For 8 crystals of space group I4/mcm that contain oxygen, the band gap, lattice parameter a and density were calculated with WC in SIESTA 5.4.2. The values are collected in the following table.

| crystal | band gap (eV) | a (Å) | density (g/cm³) |
|---|---|---|---|
| LaLuO3 | 2.3 | 5.8494 | 8.346 |
| LuYO3 | 1.9 | 5.7613 | 7.595 |
| SrHfO3 | 4.0 | 5.7219 | 7.706 |
| LuScO3 | 0.8 | 5.6986 | 6.827 |
| PbTiO3 | 1.6 | 5.5579 | 8.285 |
| SrTiO3 | 1.9 | 5.5077 | 5.144 |
| CaTiO3 | 2.3 | 5.3510 | 4.057 |
| ScAlO3 | 2.7 | 5.1094 | 4.244 |

- The lattice parameter a and the density tend to rise together: where the lattice parameter a is larger, the density is mostly higher too.
- LuYO3 and PbTiO3 run against this tendency. LuYO3 has the larger lattice parameter a of the two (5.7613 Å and 5.5579 Å), while its density is lower (7.595 g/cm³ and 8.285 g/cm³).
- The 3 crystals that contain lutetium have a mean lattice parameter a of 5.7698 Å, while the others average 5.4496 Å.
- With 5.8494 Å, the lattice parameter a of LaLuO3 is the largest in the table. That of ScAlO3, 5.1094 Å, is the smallest.